For 11 crystals that contain niobium we now have Young's modulus, volume per atom and Debye temperature, calculated at the PET-OMAD-S level in UPET 0.3.1. They are all in the table.

\begin{tabular}{lrrr}
\hline
crystal & Young's modulus (GPa) & volume per atom (Å³) & elastic Debye temperature (K) \\
\hline
Ta3Nb (Cmmm) & 67 & 17.645 & 162 \\
TiNbSi2 (Cmmm) & 153 & 14.971 & 440 \\
NbSi (Cmmm) & 177 & 15.451 & 428 \\
Ti3Nb3Si4 (Amm2) & 252 & 15.181 & 557 \\
NbW4 (R-3m) & 274 & 16.027 & 325 \\
Nb8C5N (Cmmm) & 341 & 12.229 & 592 \\
NbCo2Rh (P4/mmm) & 341 & 12.514 & 516 \\
TaNbC2 (C2) & 370 & 10.988 & 534 \\
TaNbV4N6 (Amm2) & 470 & 9.073 & 742 \\
Ta3NbN4 (C2) & 484 & 10.662 & 571 \\
TaNbIr6 (Fm-3m) & 491 & 14.635 & 422 \\
\hline
\end{tabular}

TaNbV4N6 comes out with the highest Debye temperature, 742 K. The lowest Debye temperature belongs to Ta3Nb, at 162 K. Debye temperature and volume per atom tend to move in opposite directions here: where the Debye temperature is higher, the volume per atom is mostly smaller. Not every pair follows it. For Ti3Nb3Si4 the Debye temperature is 557 K and for NbCo2Rh it is 516 K, but the volume per atom of Ti3Nb3Si4 (15.181 Å³) is larger than that of NbCo2Rh (12.514 Å³). Splitting the table: the 3 crystals that contain nitrogen average 635 K in Debye temperature, the rest 423 K.